**Crystals with the wurtzite structure and their formation energy and lattice parameter c**

I ran PET-MAD-S 1.6 calculations in UPET for 15 crystals with the wurtzite structure. The table gives their formation energy and lattice parameter c.

\begin{tabular}{lrr}
\hline
crystal & formation energy (eV/atom) & c (Å) \\
\hline
HgS & -0.228 & 6.86 \\
TaN & -0.927 & 6.08 \\
InS & -0.407 & 8.45 \\
TaAs & 0.091 & 9.01 \\
WP & 0.166 & 8.09 \\
HgTe & -0.211 & 7.65 \\
BiSb & 0.164 & 6.54 \\
InAs & -0.374 & 7.09 \\
AlAs & -0.607 & 6.60 \\
BAs & -0.083 & 5.57 \\
InSi & 0.472 & 7.60 \\
SiSn & 0.173 & 7.00 \\
HgSe & -0.258 & 7.20 \\
GeC & 0.359 & 5.31 \\
ZnSe & -0.867 & 6.57 \\
\hline
\end{tabular}

Lattice parameter c and formation energy don't seem to be related here in any clear way. Only one element changes along HgS 6.86 Å, HgSe 7.20 Å, HgTe 7.65 Å, going down a group. The lattice parameter c rises at each step. The lattice parameter c hardly differs between BiSb and ZnSe (6.54 Å and 6.57 Å). The formation energy does: 0.164 eV/atom for BiSb, -0.867 eV/atom for ZnSe.